Here we summarize PBEsol calculations in VASP of the volume per atom and net spin moment per atom for 12 crystals that contain copper. The column with the mean atomic mass needs no calculation, since it follows from the formula.

| crystal | structure | volume per atom (Å³) | mean atomic mass (u) | net moment per atom (μB) |
|---|---|---|---|---|
| LaCeCu4 | F-43m | 16.966 | 88.87 | 0.15 |
| InCoCu | P3m1 | 14.597 | 79.10 | 0.00 |
| InCo3CuAg | P3m1 | 13.070 | 77.17 | 0.59 |
| CoNiCu2 | Cm | 10.856 | 61.18 | 0.51 |
| NiCu | P4/nmm | 10.818 | 61.12 | 0.16 |
| Ni2Cu | P-3m1 | 10.684 | 60.31 | 0.30 |
| Co3Ni4Cu | P3m1 | 10.509 | 59.39 | 0.94 |
| Cu2Ag2TeO6 | C2/m | 13.783 | 51.49 | 0.00 |
| ZrCuWO6 | P4_2nm | 11.537 | 48.29 | 0.11 |
| MnCu2SiS4 | Pmn2_1 | 17.822 | 42.29 | 0.62 |
| ZnCuO2 | I-42d | 11.543 | 40.23 | 0.20 |
| CaTi4Cu3O12 | Im-3 | 10.010 | 30.71 | 0.15 |

Across the table, the volume per atom does not follow the net spin moment per atom in any obvious way. Averaged over the 4 crystals that contain cobalt, the net spin moment per atom is 0.51 μB. For the rest of the table it is 0.21 μB.